### Computed values of elastic constant C44, lattice parameter a, transverse speed of sound and longitudinal speed of sound for crystals with the Heusler structure

The following table holds calculated elastic constant C44, lattice parameter a, transverse speed of sound and longitudinal speed of sound for 16 crystals with the Heusler structure. The calculations used PET-OMat-S and were run in UPET 0.3.1.

<table>
<tr><th>crystal</th><th>C44 (GPa)</th><th>a (Å)</th><th>transverse speed of sound (km/s)</th><th>longitudinal speed of sound (km/s)</th></tr>
<tr><td>TiMn2Mo</td><td>79.48</td><td>5.9468</td><td>3.54</td><td>6.626</td></tr>
<tr><td>ZrFe2Sn</td><td>94.43</td><td>6.2395</td><td>3.32</td><td>5.628</td></tr>
<tr><td>Ti2AlRu</td><td>58.13</td><td>6.2707</td><td>2.22</td><td>5.530</td></tr>
<tr><td>FeRu2Sn</td><td>101.97</td><td>6.2289</td><td>2.85</td><td>5.479</td></tr>
<tr><td>FeCo2Ge</td><td>101.31</td><td>5.7357</td><td>2.69</td><td>5.388</td></tr>
<tr><td>Ti2PtMo</td><td>70.26</td><td>6.2887</td><td>2.81</td><td>5.355</td></tr>
<tr><td>TiTaRu2</td><td>82.87</td><td>6.2540</td><td>2.51</td><td>5.266</td></tr>
<tr><td>TiMnRh2</td><td>80.00</td><td>6.1423</td><td>2.13</td><td>5.016</td></tr>
<tr><td>FeCo2Sn</td><td>78.48</td><td>5.9880</td><td>2.24</td><td>4.882</td></tr>
<tr><td>LiIn2Rh</td><td>58.50</td><td>6.5260</td><td>1.96</td><td>3.963</td></tr>
<tr><td>LiIn2Pd</td><td>46.76</td><td>6.6219</td><td>1.78</td><td>3.569</td></tr>
<tr><td>TmInFe2</td><td>57.88</td><td>6.5064</td><td>1.70</td><td>3.089</td></tr>
<tr><td>Eu2AlHg</td><td>30.01</td><td>7.7060</td><td>1.62</td><td>2.816</td></tr>
<tr><td>Ac2ZnSn</td><td>22.78</td><td>8.0279</td><td>1.41</td><td>2.784</td></tr>
<tr><td>CdCu2Pb</td><td>6.81</td><td>6.6833</td><td>0.73</td><td>2.754</td></tr>
<tr><td>KNa2Bi</td><td>12.31</td><td>7.9798</td><td>1.56</td><td>2.704</td></tr>
</table>

The highest longitudinal speed of sound in the table belongs to TiMn2Mo, the lowest longitudinal speed of sound to KNa2Bi. Crystals with a higher transverse speed of sound tend to have a higher longitudinal speed of sound as well, though not without exception. Ti2PtMo and Ti2AlRu go against this tendency: Ti2PtMo has the higher transverse speed of sound of the two (2.81 km/s against 2.22 km/s), yet its longitudinal speed of sound, 5.355 km/s, is lower than that of Ti2AlRu, 5.530 km/s. A mean longitudinal speed of sound of 5.559 km/s is found for the 5 crystals that contain titanium, compared with 3.914 km/s for the rest.